### Crystals that contain caesium: minimum direct gaps

For 7 crystals that contain caesium, we calculated the minimum direct gaps with G0W0@LDA, using ABINIT. The results are collected in the table that follows. The crystal structures used here had been relaxed beforehand with a different method, PBE. The mean atomic mass was not computed in the calculations but derived from the formula.

```
crystal,structure,minimum direct gap (eV),mean atomic mass (u)
CsTlIBr,P4/mmm,4.4,136.02
CsI,CsCl type,5.6,129.91
CsBr,CsCl type,6.4,106.41
Cs3BrCl2,P-6m2,6.8,91.59
CsCl,CsCl type,7.5,84.18
CsCdCl3,cubic perovskite,4.1,70.33
CsH,CsCl type,4.5,66.96
```

Among these crystals, no consistent link between the mean atomic mass and the minimum direct gap stands out. In the series CsCl 7.5 eV, CsBr 6.4 eV, CsI 5.6 eV, only one element changes, moving down a group of the periodic table, and the minimum direct gap falls at every step.